Calculations with optB88-vdW, carried out in CP2K, gave the ionisation energy, electron affinity and band gap of 9 films with (110) faces shown in the table. The geometries used here were taken from earlier relaxations with PBE.

| crystal | crystal structure | film | ionisation energy (eV) | electron affinity (eV) | band gap (eV) |
|---|---|---|---|---|---|
| SiC(110) | zinc blende | 7.8 Å, H-capped | 5.374 | 3.0 | 2.3 |
| BaSrO2(110) | P4/mmm | 10.9 Å | 3.355 | 1.5 | 1.9 |
| ScN(110) | rock salt | 9.6 Å | 3.740 | 3.2 | 0.5 |
| Li3Sb(110) | Fm-3m | 4.6 Å | 3.660 | 3.1 | 0.6 |
| GeSn(110) | zinc blende | 8.8 Å, H-capped | 4.760 | 4.2 | 0.6 |
| NaS2(110) | I-42d | 10.3 Å | 5.398 | 3.6 | 1.8 |
| GaAs(110) | zinc blende | 4.1 Å | 5.341 | 3.9 | 1.4 |
| K3GaP2(110) | C2/c | 7.3 Å | 3.582 | 2.6 | 1.0 |
| In2Ge2O7(110) | C2/m | 10.6 Å | 7.729 | 6.3 | 1.5 |

In most cases, a larger electron affinity was accompanied by a higher ionisation energy. An exception was ScN(110), whose electron affinity of 3.2 eV exceeded the 3.0 eV of SiC(110), while its ionisation energy of 3.740 eV was lower than the 5.374 eV of SiC(110).

GeSn(110) and NaS2(110) were also an exception: GeSn(110) had the larger electron affinity (4.2 eV against 3.6 eV), yet its ionisation energy was lower than that of NaS2(110) (4.760 eV against 5.398 eV). The electron affinity ranged from 1.5 eV for BaSrO2(110) to 6.3 eV for In2Ge2O7(110).